This table lists the ionisation energy and minimum direct gap of 14 films that contain yttrium. The values were calculated with PBEsol in GPAW 26.7.0.

| crystal | crystal structure | film | ionisation energy (eV) | minimum direct gap (eV) |
|---|---|---|---|---|
| YClO(100) | P4/nmm | 7.7 Å | 6.606 | 4.737 |
| YVO4(110) | I4_1/amd | 5.0 Å | 7.573 | 3.121 |
| LaLuY2O6(010) | – | 8 Å, Lu at the surface | 4.616 | 2.880 |
| Y3AlO6(010) | Cm | 5.2 Å | 4.724 | 2.743 |
| Ba2YNbO6(110) | – | 9 Å, O at the surface | 5.382 | 2.272 |
| YAl2N3(110) | Cmc2_1 | 10.0 Å | 3.792 | 2.071 |
| YS2(010) | C2/m | 8.5 Å | 5.025 | 1.769 |
| Y2AlInN4(11-20) | P3m1 | 3.6 Å | 3.777 | 1.477 |
| NaLiY2Se4(010) | C2/m | 10.1 Å | 4.666 | 1.371 |
| YAgTe2(100) | P-42_1m | 6.9 Å | 5.384 | 1.327 |
| Y2H2C(11-20) | P-3m1 | 3.6 Å | 2.632 | 0.900 |
| YScInN3(110) | I4mm | 9.3 Å | 3.737 | 0.890 |
| Y2Sc2InN5(010) | Immm | 7.0 Å | 3.716 | 0.791 |
| YN(001) | rock salt | 4.9 Å | 2.945 | 0.529 |

When the ionisation energy is higher, the minimum direct gap is usually larger too. Comparing YAgTe2(100) and LaLuY2O6(010) shows an exception. The ionisation energy is higher for YAgTe2(100) (5.384 eV) than for LaLuY2O6(010) (4.616 eV). The minimum direct gap, however, is smaller for YAgTe2(100) (1.327 eV) than for LaLuY2O6(010) (2.880 eV). The table spans values of the ionisation energy from 2.632 eV to 7.573 eV. The top value is found for YVO4(110). The bottom value is found for Y2H2C(11-20). The 5 crystals that contain oxygen have a mean ionisation energy of 5.780 eV. The other crystals have a mean ionisation energy of 3.964 eV.